The maximum atomic spin moment and outward shift of the neighbours in this table were calculated for 16 point defects in crystals that contain phosphorus with PBEsol. The calculations were run in VASP.

```
crystal     crystal structure                                                               defect  max. spin moment of an atom (μB)  mean outward shift of neighbours (Å)
Al3Ga2InP6                 Cm                           Al vacancy (site 3 of 3), cell of 35 atoms                              0.19                                  -0.7
Li4CdP2                  R-3m                                   P-on-Cd antisite, cell of 28 atoms                              0.13                                  -0.5
AlP                      Imm2   P vacancy, −1% biaxial strain in the (110) plane, cell of 31 atoms                              0.07                                  -0.2
Al2AsP                    R3m  P vacancy, −1% biaxial strain in the (0001) plane, cell of 27 atoms                              0.05                                  -0.2
Al4SbAs2P                Pmm2                                          P vacancy, cell of 31 atoms                              0.07                                  -0.2
B2PN                       Cm                            P vacancy (site 2 of 3), cell of 35 atoms                              0.28                                  -0.2
GaAlP2                     Cm                           Ga vacancy (site 2 of 2), cell of 31 atoms                              0.18                                  -0.2
Ga4InP5                   R3m                           Ga vacancy (site 3 of 4), cell of 29 atoms                              0.12                                  -0.2
CaFe2AsP                 I4mm                                          P vacancy, cell of 24 atoms                              1.62                                  -0.2
Fe2P                    P-62m                            P vacancy (site 2 of 2), cell of 26 atoms                              2.26                                  -0.1
AlInP2                    R3m                  P vacancy (next to 3 Al and 1 In), cell of 27 atoms                              0.04                                  -0.1
Eu2Ag2AsP               P-6m2                           Ag vacancy (next to 3 P), cell of 23 atoms                              6.55                                   0.0
Ga6Sb3AsP2               P3m1                     Ga-on-P antisite (site 1 of 2), cell of 36 atoms                              0.00                                   0.0
GaIn5P6                  P3m1                     Ga-on-P antisite (site 1 of 6), cell of 36 atoms                              0.01                                   0.1
Al5AsP4                   I-4                                  Al-on-As antisite, cell of 40 atoms                              0.16                                   0.1
Al4As3P                 P-43m                                   Al-on-P antisite, cell of 64 atoms                              0.15                                   0.2
```

At 6.55 μB, the maximum atomic spin moment of the Ag vacancy in Eu2Ag2AsP is the largest listed here. The smallest value, 0.00 μB, is that of the Ga-on-P antisite in Ga6Sb3AsP2. For the crystals listed, the outward shift of the neighbours and the maximum atomic spin moment appear to be unrelated in any clear way.